Calculated elastic constant C12, lattice parameter a and longitudinal speed of sound of crystals with the spinel structure

For 9 crystals with the spinel structure, the elastic constant C12, lattice parameter a and longitudinal speed of sound are given in the following table. The values were obtained from calculations with PBEsol in the unnamed code.

| crystal | C12 (GPa) | a (Å) | longitudinal speed of sound (km/s) |
|---|---|---|---|
| In2CdS4 | 64 | 10.8496 | 4.602 |
| CaIn2O4 | 117 | 9.2670 | 5.737 |
| ZnIn2O4 | 119 | 8.9226 | 5.858 |
| MgIn2O4 | 111 | 8.9509 | 6.114 |
| Ni2CuO4 | 190 | 8.0756 | 6.580 |
| ZnGa2O4 | 152 | 8.3396 | 6.938 |
| Al2CuO4 | 182 | 8.0790 | 7.627 |
| Sc2ZnO4 | 122 | 8.6933 | 7.724 |
| MgTi2O4 | 155 | 8.4277 | 7.983 |

In general, the longitudinal speed of sound tends to be higher where the elastic constant C12 is higher. This is a tendency, not a strict rule. An exception to this tendency is formed by Ni2CuO4 and Sc2ZnO4. The elastic constant C12 of Ni2CuO4 is higher (190 GPa against 122 GPa), yet its longitudinal speed of sound (6.580 km/s) is lower than that of Sc2ZnO4 (7.724 km/s).